Below are the effective electron mass, minimum direct gap and mean nearest-neighbour distance for 9 single layers. I computed every value with PBE in GPAW.

| crystal | electron mass (mₑ) | minimum direct gap (eV) | mean nearest-neighbour distance (Å) |
|---|---|---|---|
| W2TeS3 | 0.45 | 1.58 | 2.47 |
| ZnCdF4 | 0.56 | 3.94 | 2.11 |
| InSnBiTe4 | 0.27 | 0.66 | 3.06 |
| ScSnSbTe4 | 0.19 | 0.61 | 3.01 |
| GaAgBr4 | 0.68 | 1.44 | 2.61 |
| ZrHfTiS6 | 0.55 | 1.12 | 2.48 |
| Ga6Se5S | 0.17 | 1.97 | 2.46 |
| Mg2SnSe6S | 0.53 | 1.67 | 2.52 |
| ScSbSe3 | 0.21 | 1.40 | 2.74 |

I get the smallest minimum direct gap for ScSnSbTe4 (0.61 eV) and the largest minimum direct gap for ZnCdF4 (3.94 eV). On the whole the minimum direct gap falls as the mean nearest-neighbour distance rises, with some exceptions. GaAgBr4 and ZrHfTiS6 do not fit the trend: mean nearest-neighbour distance 2.61 Å against 2.48 Å, yet minimum direct gap 1.44 eV against 1.12 eV, so the minimum direct gap of GaAgBr4 is larger.